**Values of energy above the bulk, maximum atomic spin moment and mean nearest-neighbour distance in sheets that contain titanium**

For 10 sheets that contain titanium, the energy above the bulk, maximum atomic spin moment and mean nearest-neighbour distance given below were calculated with rev-vdW-DF2 using VASP 6.6.1.

| crystal | form | energy above the bulk (J/m²) | max. spin moment of an atom (μB) | mean nearest-neighbour distance (Å) |
|---|---|---|---|---|
| TiNiBr2O2 | single layer | 0.254 | 1.42 | 2.1436 |
| TiNiCl6 | single layer | 0.220 | 1.39 | 2.3546 |
| TiCrS4 | 2 layers | 0.424 | 2.18 | 2.3549 |
| TiCrCl6 | single layer | 0.203 | 2.99 | 2.3693 |
| TiFeCl6 | single layer | 0.239 | 3.56 | 2.3737 |
| TiCl3 | 2 layers | 0.237 | 0.83 | 2.4129 |
| TiMnS2Br2 | 2 layers | 0.286 | 3.58 | 2.4623 |
| TiMnSe3 | 3 layers | 0.406 | 3.89 | 2.5361 |
| TiCrTe4 | single layer | 0.410 | 2.65 | 2.7125 |
| TiMnI6 | single layer | 0.248 | 4.20 | 2.7698 |

Crystals with a larger mean nearest-neighbour distance generally have a larger maximum atomic spin moment as well. TiCl3 has a larger mean nearest-neighbour distance than TiCrS4 (2.4129 Å against 2.3549 Å), yet its maximum atomic spin moment is smaller, at 0.83 μB against 2.18 μB.

The tendency is also broken by TiCrTe4 and TiFeCl6, since the larger mean nearest-neighbour distance belongs to TiCrTe4 (2.7125 Å, against 2.3737 Å for TiFeCl6) while TiCrTe4 has the smaller maximum atomic spin moment (2.65 μB, against 3.56 μB). TiMnI6 shows the largest maximum atomic spin moment in the table (4.20 μB), while TiCl3 shows the smallest maximum atomic spin moment (0.83 μB).